**Calculated formation energy and volume per atom for a set of crystals that contain sulfur**

For 10 crystals that contain sulfur, the formation energy and volume per atom given below were computed with CP2K at the PBE level.

| crystal | structure | formation energy (eV/atom) | volume per atom (Å³) |
|---|---|---|---|
| Ni2W2CS | Pmn2_1 | 0.194 | 12.1 |
| Cu5Se2S3 | R3m | -0.183 | 19.2 |
| HfSnSe2S2 | P1 | -0.748 | 22.7 |
| ZrHf2NbS8 | P-4m2 | -1.178 | 20.1 |
| ZrHfS3O | Amm2 | -1.943 | 19.7 |
| Sr2SnS4 | Ama2 | -1.404 | 28.3 |
| Ba2HfS4 | I4/mmm | -2.019 | 28.1 |
| ReMo3Sb2S4 | Pm | -0.423 | 19.6 |
| ZrTi2PbS6 | P4/mmm | -0.824 | 20.5 |
| LiScTeS | Pmm2 | -1.317 | 22.7 |

A larger volume per atom is, for the most part, accompanied by a lower formation energy. This tendency is not without exceptions. Although HfSnSe2S2 has the larger volume per atom (22.7 Å³ against 19.7 Å³ for ZrHfS3O), its formation energy of -0.748 eV/atom is higher than that of ZrHfS3O, -1.943 eV/atom.

Among the crystals considered, Sr2SnS4 has the largest volume per atom (28.3 Å³), while Ni2W2CS has the smallest (12.1 Å³). With volume per atom values of 19.7 Å³ and 19.6 Å³, ZrHfS3O and ReMo3Sb2S4 are nearly matched, yet their formation energy is -1.943 eV/atom and -0.423 eV/atom, respectively. With PBE, calculated volumes generally exceed measured ones by a small margin, and the densities are accordingly somewhat low.